Band gaps of crystals that contain potassium

Below, the band gaps of 8 crystals that contain potassium are shown. These values were obtained from PBEsol calculations in FLEUR MaX-R8.1. Before these calculations, the structures had been relaxed with r2SCAN. Unlike the other columns, the mean atomic mass is taken from the formula. No calculation is needed for it.

| crystal | mean atomic mass (u) | band gap (eV) |
|---|---|---|
| KHgBr3 (cubic perovskite) | 96 | 0.00 |
| CsKNb2O6 (P4/mmm) | 45 | 1.38 |
| KPb2 (cubic Laves) | 151 | 0.00 |
| KPbP (Imma) | 92 | 0.00 |
| KCl (rock salt) | 37 | 5.03 |
| K2PtCl4 (P4/mmm) | 59 | 1.77 |
| KBiF4 (R-3m) | 54 | 4.64 |
| K2PtI6 (Fm-3m) | 115 | 0.29 |

A tendency is seen between mean atomic mass and band gap. Where the mean atomic mass is higher, the band gap is mostly smaller. One exception is K2PtI6 compared with KPbP: K2PtI6 has the higher mean atomic mass of the two (115 u against 92 u), yet its band gap is larger (0.29 eV against 0.00 eV).